**Calculated Young's modulus and density of crystals that contain aluminium**

For 17 crystals that contain aluminium, the Young's modulus and density were calculated with GFN1-xTB using tblite. The results are given in the table below.

\begin{tabular}{lrrr}
\hline
crystal & structure & Young's modulus (GPa) & density (g/cm³) \\
\hline
Al3Ga3AsP5 & Pmm2 & 85.5 & 3.3 \\
Al3Ga3As2P4 & Pmm2 & 86.3 & 3.5 \\
Al2Ga2AsP3 & Pmm2 & 87.5 & 3.4 \\
Al2Ga2InAs4P & Cm & 71.2 & 4.6 \\
Al4GaInP6 & P3m1 & 86.8 & 3.0 \\
Al5InP6 & P31m & 86.3 & 2.7 \\
Al3Ga4As7 & Cm & 75.2 & 4.6 \\
Al3Ga2InAs3P3 & Cm & 74.5 & 4.0 \\
Al4Ga2As5N & P3m1 & 68.5 & 4.3 \\
Al3Ga2As4N & I-4m2 & 72.4 & 4.5 \\
Al2Ga2InAs2P3 & Cm & 84.7 & 4.0 \\
Al4AsP2N & R3m & 82.3 & 2.8 \\
Al4Ga4SbP7 & Pm & 91.9 & 3.3 \\
AlGaIn2P4 & Pmm2 & 78.0 & 3.9 \\
GaAlAs2 & Cm & 76.5 & 4.5 \\
Al2Ga4As5P & P3m1 & 77.4 & 4.5 \\
Al7Ga2As6P3 & Cm & 79.9 & 3.7 \\
\hline
\end{tabular}

Among these crystals, the Young's modulus reached its maximum of 91.9 GPa for Al4Ga4SbP7 and its minimum of 68.5 GPa for Al4Ga2As5N. In most cases, a higher Young's modulus was accompanied by a lower density.

Compared with Al4AsP2N, Al2Ga2AsP3 had a higher Young's modulus (87.5 GPa against 82.3 GPa) but a higher density (3.4 g/cm³ against 2.8 g/cm³), contrary to the trend. Averaged over the 13 crystals that contain phosphorus, the Young's modulus was 82.5 GPa, whereas the average over the rest was 73.2 GPa.